**Table of outward shift of the neighbours and defect formation energy for oxygen vacancies in crystals that contain oxygen**

Calculations with PET-OMat-S in UPET give the outward shift of the neighbours and defect formation energy of the 15 oxygen vacancies in crystals that contain oxygen shown in the table.

```
crystal	crystal structure	defect	mean outward shift of neighbours (Å)	defect formation energy (eV)
TiO2	Pnnm	O vacancy, +1.5% biaxial strain in the (100) plane, cell of 47 atoms	0.300	-0.7
La2O3	P-3m1	O vacancy (4-fold site), +1.5% biaxial strain in the (0001) plane, cell of 29 atoms	0.081	0.8
Zr4O	R-3	O vacancy (site 2 of 2), cell of 29 atoms	0.008	0.1
MgO	rock salt	O vacancy, cell of 31 atoms	0.006	1.5
GeO2	P4_2/mnm	O vacancy, cell of 47 atoms	-0.007	2.0
Ta2O5	Cmmm	O vacancy (site 2 of 3), cell of 27 atoms	-0.016	1.9
Ga2O3	C2/m	O vacancy (site 2 of 3), cell of 29 atoms	-0.036	1.5
Al2O3	R-3	O vacancy, cell of 39 atoms	-0.037	1.8
ZrO2	P4_2/nmc	O vacancy, cell of 23 atoms	-0.053	0.8
RuO2	P4_2/mnm	O vacancy, cell of 23 atoms	-0.055	2.0
ZnO	I4/mmm	O vacancy, −0.8% biaxial strain in the (001) plane, cell of 31 atoms	-0.072	1.4
CuO	P4_2/mmc	O vacancy, cell of 31 atoms	-0.108	0.7
Ag2O3	Fdd2	O vacancy (2-fold site), cell of 29 atoms	-0.122	0.2
LiO	P6_3/mmc	O vacancy, cell of 31 atoms	-0.149	-2.0
SiO2	C2	O vacancy (site 7 of 8), cell of 23 atoms	-0.210	1.3
```

The outward shift of the neighbours and the defect formation energy show no clear relation in this table.

The defect energies are for neutral defects, with atoms exchanged with the pure elements.